## Crystals of space group Pm that contain germanium with their computed lattice parameter b, volume per atom and formation energy

For 7 crystals of space group Pm that contain germanium, the table gives the lattice parameter b, volume per atom and formation energy. These are calculated values, obtained with optB86b-vdW in VASP. No calculation is behind the mean atomic mass. It is fixed by the composition given in the formula.

```
crystal	b (Å)	volume per atom (Å³)	mean atomic mass (u)	formation energy (eV/atom)
Zn3GeTeSe2S	4.01	23.7	73	-0.4726
HfTa3Si2Ge2	3.95	16.4	115	-0.3074
Si5Ge3	3.92	21.2	45	0.0144
Ge4TeSeS2	3.88	23.4	70	-0.2841
Zr3HfSi2Ge2	3.86	18.1	82	-0.8476
HfTi3Si2Ge2	3.73	16.0	65	-0.6757
Co2Ni2Si3Ge	3.20	12.2	49	-0.4608
```

By and large, the lattice parameter b and the volume per atom rise together here: where the lattice parameter b is larger, the volume per atom is usually larger too. There are exceptions, HfTa3Si2Ge2 among them. Its lattice parameter b (3.95 Å) is larger than that of Ge4TeSeS2 (3.88 Å), while its volume per atom (16.4 Å³) is smaller than that of Ge4TeSeS2 (23.4 Å³). With a lattice parameter b of 3.95 Å, HfTa3Si2Ge2 is close to Si5Ge3 at 3.92 Å. Their volumes per atom are not close, though, at 16.4 Å³ and 21.2 Å³. The lattice parameter b spans a range from 3.20 Å for Co2Ni2Si3Ge up to 4.01 Å for Zn3GeTeSe2S, which mark the smallest and largest values in the set.